Surface energy and mean nearest-neighbour distance of films that contain tin

Here we give the surface energy and mean nearest-neighbour distance of 12 films that contain tin. The values come from SevenNet-l3i5 calculations in SevenNet 0.13.0.

```
crystal          crystal structure    film  surface energy (J/m²)  mean nearest-neighbour distance (Å)
AuSn4(110)                    Ccce  11.6 Å                    0.2                                2.853
Sn4PbSe5(110)               I4/mmm   6.0 Å                    0.1                                2.747
Sn7Se5S2(100)                 C2/m   8.4 Å                    0.2                                2.732
CuAuSn2(11-20)               P-3m1   4.2 Å                    0.6                                2.624
CoCu3Sn4(10-10)              P-3m1  10.4 Å                    0.7                                2.566
BaAg2SnS4(001)                I222  12.5 Å                    0.2                                2.542
ZnCdNiSn(11-20)               P3m1   6.3 Å                    0.7                                2.530
SiSn2C(11-20)                 P3m1   7.8 Å                    0.6                                2.296
HfSnO4(010)                   Cmmm  10.2 Å                    1.2                                2.041
Si2GeSnC2(100)                Imm2   9.3 Å                    1.3                                2.030
VSnO4(100)                    Cmmm   9.7 Å                    1.1                                1.949
GeSnO4(010)               P2_12_12  10.2 Å                    1.1                                1.882
```

Crystals with a larger mean nearest-neighbour distance mostly have a lower surface energy. There are exceptions. Compare CuAuSn2(11-20) and BaAg2SnS4(001): mean nearest-neighbour distance 2.624 Å and 2.542 Å, surface energy 0.6 J/m² and 0.2 J/m². Here the crystal with the larger mean nearest-neighbour distance has the higher surface energy, against the trend. A further case does not fit either. For CoCu3Sn4(10-10) the mean nearest-neighbour distance is 2.566 Å, and for SiSn2C(11-20) it is 2.296 Å. The mean nearest-neighbour distance of CoCu3Sn4(10-10) is therefore larger. Its surface energy, however, is higher: 0.7 J/m² for CoCu3Sn4(10-10) and 0.6 J/m² for SiSn2C(11-20). The mean nearest-neighbour distance is almost equal for BaAg2SnS4(001) (2.542 Å) and ZnCdNiSn(11-20) (2.530 Å). The surface energy is not: 0.2 J/m² for BaAg2SnS4(001), 0.7 J/m² for ZnCdNiSn(11-20). AuSn4(110) has the largest mean nearest-neighbour distance in the table, 2.853 Å. GeSnO4(010) has the smallest, 1.882 Å.